# Table of band gap, volume per atom and density for crystals that contain gallium

Listed below are the band gap, volume per atom and density of 14 crystals that contain gallium. The numbers come from calculations with r2SCAN+rVV10 as the method and the unnamed code as the code.

| crystal | band gap (eV) | volume per atom (Å³) | density (g/cm³) |
|---|---|---|---|
| AlGa3Sb3As (Amm2) | 0.00 | 27.176 | 5.166 |
| Ga3InSb3As (Amm2) | 0.00 | 28.521 | 5.562 |
| Ga8Cd3 (Immm) | 0.00 | 19.964 | 6.768 |
| GaInSb2 (P3m1) | 0.00 | 31.542 | 5.634 |
| Ga2GeTe4 (R-3m) | 0.00 | 27.047 | 6.337 |
| Ga3GeBiTe7 (P3m1) | 0.00 | 28.657 | 6.683 |
| Ga5Sb3P2 (R3m) | 0.00 | 25.010 | 5.151 |
| Ga2Ge2Te5 (P-3m1) | 0.00 | 26.830 | 6.345 |
| Ga2TeSe2 (R3m) | 0.00 | 23.565 | 5.989 |
| Ga2PN (P-4m2) | 0.00 | 15.340 | 4.991 |
| Ga2B2AsN3 (Pmm2) | 1.25 | 14.194 | 4.066 |
| GaN (wurtzite) | 2.36 | 11.299 | 6.152 |
| AlGaBi2O6 (R3) | 3.45 | 11.458 | 8.850 |
| NbGaO4 (C2/m) | 4.05 | 12.366 | 5.072 |

- The volume per atom spans from 11.299 Å³ for GaN to 31.542 Å³ for GaInSb2.
- The volume per atom and the band gap move mostly in opposite directions: a larger volume per atom usually goes with a smaller band gap.
- NbGaO4 and GaN go against this tendency: NbGaO4 has the larger volume per atom (12.366 Å³ against 11.299 Å³), yet its band gap is larger, 4.05 eV against 2.36 eV.
- Averaged over the 3 crystals that contain nitrogen, the volume per atom is 13.611 Å³, and over the remaining ones it is 23.831 Å³.